The formation energy and minimum direct gap of 12 crystals that contain barium were determined by PBEsol calculations in Quantum ESPRESSO and are presented below.

```
crystal               formation energy (eV/atom)  minimum direct gap (eV)
BaLi4P2 (I4_1/amd)                        −0.684                      1.3
Ba2TaGaN4 (P4mm)                          −0.890                      0.7
Ba3Nb4Pb3S16 (C2/m)                       −1.049                      1.6
Ba3Ta4Pb3S16 (C2/m)                       −1.072                      1.8
BaPbS2 (R-3m)                             −1.331                      1.7
Ba4GeTe4Se (R3m)                          −1.408                      0.8
BaHfS3 (P3m1)                             −1.651                      1.7
BaSnPbO4 (Cmc2_1)                         −1.857                      2.8
Ba3VGa3Si2O14 (P321)                      −2.616                      2.0
BaHf2PbO6 (Amm2)                          −3.057                      3.9
Ba2Zr2Ti3O12 (R-3)                        −3.198                      3.0
BaSrLi2F6 (P4/mmm)                        −3.509                      6.7
```

The formation energy ranges from −3.509 eV/atom for BaSrLi2F6 to −0.684 eV/atom for BaLi4P2. The data indicate an inverse tendency: where the formation energy is higher, the minimum direct gap is mostly smaller. A counterexample is given by Ba3Nb4Pb3S16 and Ba4GeTe4Se. With a formation energy of −1.049 eV/atom, Ba3Nb4Pb3S16 exceeds Ba4GeTe4Se (−1.408 eV/atom) in this respect, but its minimum direct gap, 1.6 eV, is larger than the 0.8 eV found for Ba4GeTe4Se.